**Calculated Young's modulus and elastic constant C11 for crystals that contain ruthenium**

The table lists the Young's modulus and elastic constant C11 of 14 crystals that contain ruthenium, calculated with PET-OMat-S in UPET 0.3.1.

```
crystal,structure,Young's modulus (GPa),C11 (GPa)
KMnRuAs2,I-4m2,55,73.01
Al4Ir2Ru2Mo,P3m1,80,200.32
Nb7Ru,I4/mmm,109,237.18
Al4Ni3Cu2Ru,P3m1,121,199.03
Co2PtRuSi8,R3m,121,203.57
TiRuSi4,R-3m,146,162.23
Cu3Ru,R-3m,182,295.52
Al3Cu2Ru,P4/mmm,185,212.08
Pt3Ru,Cu3Au type,214,309.43
AlCoRu,I4mm,235,252.90
NiRuMo6,Pm-3,248,399.67
Sc2Fe3Ru3C2,P-4m2,248,342.27
Nb2Co3Ru3,P-4m2,265,302.07
HfRuN2,P4/mmm,318,416.18
```

The elastic constant C11 ranges from 73.01 GPa for KMnRuAs2 to 416.18 GPa for HfRuN2. As a rule, the Young's modulus is higher where the elastic constant C11 is higher, with some exceptions. Compared with TiRuSi4, Nb7Ru has the higher elastic constant C11 (237.18 GPa against 162.23 GPa) and still the lower Young's modulus (109 GPa against 146 GPa).